Computed maximum atomic spin moment, surface energy and band gap for films that contain oxygen

Using r2SCAN in VASP 6.6.1, we calculated the maximum atomic spin moment, surface energy and band gap of 6 films that contain oxygen, and the results are listed below.

```
crystal	crystal structure	film	max. spin moment of an atom (μB)	surface energy (J/m²)	band gap (eV)
VO2(101)	P4_2/mnm	11.9 Å	1.447	1.0	0.0
NaNiO2(100)	C2/m	10.0 Å	0.854	1.3	0.2
CrIn2TeO8(010)	Cmmm	6.9 Å	2.055	0.6	0.3
NbVO4(110)	I4_1md	4.7 Å	1.820	1.1	0.8
NbCrO4(100)	I-4m2	3.9 Å	2.823	0.8	1.7
MnSeO3(100)	Pnma	12.0 Å	4.572	0.6	2.0
```

There is a general tendency for the maximum atomic spin moment to be smaller in crystals whose surface energy is higher. Counterexample: NbVO4(110), surface energy 1.1 J/m², maximum atomic spin moment 1.820 μB, against VO2(101), surface energy 1.0 J/m², maximum atomic spin moment 1.447 μB. The surface energy is higher for NbVO4(110), the maximum atomic spin moment larger.